Table of product of resistivity and mean free path and phonon-limited resistivity at 300 K for crystals that contain germanium

I have now computed product of resistivity and mean free path and phonon-limited resistivity at 300 K for 12 crystals that contain germanium with PBEsol, running the unnamed code, and the results are collected in the following table. The column of mean atomic mass is derived from the formula of each crystal rather than calculated.

```
crystal            mean atomic mass (u)  resistivity × mean free path (×10⁻¹⁶ Ω m²)  resistivity from phonons at 300 K (μΩ cm)
LaRh2Ge2 (I4/mmm)                 98.00                                        15.7                                         25
NbGeSb (P4/nmm)                   95.77                                        42.3                                         36
NbWGe4 (P4/mmm)                   94.54                                        19.3                                         19
TaSiGe (F222)                     93.89                                        16.8                                         32
TaSiGe (I4mm)                     93.89                                        13.1                                         10
HfTiGe2 (P4/mmm)                  92.90                                        33.6                                         43
TiWGe4 (P4/mmm)                   87.04                                        14.7                                         17
LaCo2Ge2 (I4/mmm)                 80.41                                        13.7                                         20
SrCu2Ge2 (I4/mmm)                 71.99                                        12.6                                         11
VWSi3Ge (P4mm)                    65.28                                        20.6                                         18
CaCo2Ge2 (I4/mmm)                 60.64                                        16.7                                         14
Sc2GeSe (R-3m)                    60.38                                        32.4                                         23
```

Among these results, TaSiGe (I4mm) has the lowest phonon-limited resistivity at 300 K (10 μΩ cm) and HfTiGe2 the highest phonon-limited resistivity at 300 K (43 μΩ cm). On the whole, a larger product of resistivity and mean free path is mostly found in the crystals whose phonon-limited resistivity at 300 K is higher. The trend fails for LaRh2Ge2 and VWSi3Ge. LaRh2Ge2 leads in phonon-limited resistivity at 300 K, 25 μΩ cm to 18 μΩ cm, and yet its product of resistivity and mean free path of 15.7 ×10⁻¹⁶ Ω m² is smaller than the 20.6 ×10⁻¹⁶ Ω m² of VWSi3Ge.